## Calculated band gaps for crystals of space group I-4m2 that contain phosphorus

This file holds band gaps for 7 crystals of space group I-4m2 that contain phosphorus. The values come from PBEsol+D3(BJ) calculations run in GPAW 26.7.0. Before these calculations, all structures had been relaxed with r2SCAN. The column for mean atomic mass is taken from the formula. No calculation was needed for it.

```
crystal     mean atomic mass (u)  band gap (eV)
In3BiP2                      103            0.0
In3SbP2                       88            0.0
In3As2P                       88            0.0
AlGa2In2P5                    55            1.3
Ga2BAsP2                      48            0.5
Al3As2P                       44            1.4
Al2BAsP2                      34            0.7
```

Mean band gap: 1.1 eV for the 3 crystals that contain aluminium, 0.1 eV for the others. Crystals with a larger band gap mostly have a lower mean atomic mass. There are exceptions. One exception is AlGa2In2P5. It has a larger band gap than Ga2BAsP2 (1.3 eV against 0.5 eV), but its mean atomic mass is higher (55 u against 48 u). Band gaps from PBEsol+D3(BJ) are usually smaller than measured ones. Some of these crystals exist only on paper. The calculations do not show which ones can be made.